## Table of formation energy and maximum zone-centre phonon frequency without LO shift for crystals that contain magnesium

For 14 crystals that contain magnesium, the formation energy and maximum zone-centre phonon frequency without LO shift were calculated with MACE-MPA-0, using MACE 0.3.16, and are given below. Not all of the crystals here are known to be makeable. Calculations of this kind did not decide this, and some exist only on paper.

| crystal | structure | formation energy (eV/atom) | max. phonon at Γ, no LO shift (cm⁻¹) |
|---|---|---|---|
| MgBe3O4 | Cm | −2.719 | 829 |
| Mg2ZrO4 | spinel | −3.055 | 689 |
| Mg4SiGeO8 | C2/m | −2.627 | 679 |
| MgTaO3 | cubic perovskite | −2.386 | 605 |
| MgGeSeC | R3m | 0.265 | 604 |
| Li4MgCdO4 | C2/m | −1.852 | 568 |
| Mg3CdO4 | Pm | −2.336 | 545 |
| MgZnO2 | Cm | −2.173 | 513 |
| MgZn5O6 | P31m | −1.773 | 506 |
| MgSnS3 | Cm | −0.674 | 355 |
| Mg3Te2S | I-4m2 | −1.039 | 294 |
| MgPbS2 | P3m1 | −0.857 | 288 |
| LiMgSn | P6_3/mmc | −0.249 | 272 |
| MgPb6Se7 | R-3m | −0.649 | 229 |

- Of the crystals in the table, MgBe3O4 had the highest maximum zone-centre phonon frequency without LO shift, at 829 cm⁻¹, and MgPb6Se7 the lowest, at 229 cm⁻¹.
- In most cases, a higher maximum zone-centre phonon frequency without LO shift went with a lower formation energy.
- The tendency did not hold for MgGeSeC and Mg3Te2S. MgGeSeC had a maximum zone-centre phonon frequency without LO shift of 604 cm⁻¹ and a formation energy of 0.265 eV/atom, while Mg3Te2S had 294 cm⁻¹ and −1.039 eV/atom, so the higher maximum zone-centre phonon frequency without LO shift came with the higher formation energy.
- MgTaO3 and MgGeSeC had nearly the same maximum zone-centre phonon frequency without LO shift, 605 cm⁻¹ and 604 cm⁻¹, but clearly different formation energies, −2.386 eV/atom and 0.265 eV/atom.
- Splitting the table into the 8 crystals that contain oxygen and the rest gave mean maximum zone-centre phonon frequencies without LO shift of 617 cm⁻¹ and 340 cm⁻¹.